**Table of density, mean nearest-neighbour distance and formation energy for crystals of space group Cm that contain bismuth**

Each row is one of 11 crystals of space group Cm that contain bismuth. The columns hold the density, mean nearest-neighbour distance and formation energy. We calculated them in GPAW with PBE.

| crystal | density (g/cm³) | mean nearest-neighbour distance (Å) | formation energy (eV/atom) |
|---|---|---|---|
| Al3In3Bi3AsP2 | 5.48 | 2.548 | -0.12 |
| VBiSe4 | 6.09 | 2.556 | -0.31 |
| Ag2Bi2Te3S3 | 5.97 | 2.628 | -0.03 |
| Mn2CuBiTe4 | 5.63 | 2.710 | -0.04 |
| Ge2Bi2Te4S | 6.36 | 2.789 | -0.12 |
| Sn2Bi2Se5 | 6.34 | 2.829 | -0.37 |
| Bi3P | 8.65 | 2.831 | 0.09 |
| Bi3As | 8.86 | 2.906 | 0.02 |
| GeBi3 | 8.95 | 2.925 | 0.11 |
| Mg6Bi3Sb | 5.31 | 2.946 | -0.26 |
| Bi3Sb | 8.74 | 3.047 | 0.01 |

Crystals with a higher density tend to have a higher formation energy as well. Sn2Bi2Se5 and Al3In3Bi3AsP2 break the pattern. Sn2Bi2Se5 has the higher density, at 6.34 g/cm³ against 5.48 g/cm³. Its formation energy, -0.37 eV/atom, is lower than the -0.12 eV/atom of Al3In3Bi3AsP2.